For 13 crystals of space group Cm that contain sulfur, the effective electron mass and band gap were calculated with PBEsol, using GPAW, and are listed below. Unlike the other columns, the mean atomic mass comes directly from the formula.

| crystal | electron mass (mₑ) | band gap (eV) | mean atomic mass (u) |
|---|---|---|---|
| Cd5HgSe3S3 | 0.056 | 0.44 | 91.31 |
| ZnCd6S7 | 0.119 | 1.06 | 68.88 |
| Zn8TeSeS6 | 0.148 | 0.88 | 57.62 |
| Mg5HgTe5S | 0.151 | 1.50 | 82.68 |
| Zn2SO | 0.157 | 1.19 | 44.70 |
| Zn4Be2Te2Se3S | 0.167 | 0.99 | 66.98 |
| Mg4Zn2CdHgS8 | 0.171 | 1.59 | 49.84 |
| Mg2ZnHgS4 | 0.180 | 1.56 | 55.35 |
| Al2Ga2Se5S | 0.191 | 0.74 | 62.03 |
| Cd5PbSe4S2 | 0.207 | 0.70 | 95.77 |
| Mg3Cd3Se2S4 | 0.265 | 0.51 | 58.03 |
| Tl3AsSeS2 | 0.266 | 0.71 | 118.74 |
| ZrTi3SO7 | 1.638 | 1.82 | 31.57 |

- Crystals with a larger band gap tend to have a lower mean atomic mass.
- Compared with Zn8TeSeS6, Mg5HgTe5S has a larger band gap (1.50 eV against 0.88 eV) but a mean atomic mass that is higher (82.68 u against 57.62 u). This pair runs against the tendency.
- In the table, the band gap of ZrTi3SO7 (1.82 eV) is the largest, and that of Cd5HgSe3S3 (0.44 eV) the smallest.
- The mean band gap is 0.71 eV among the 7 crystals that contain selenium and 1.45 eV among the others.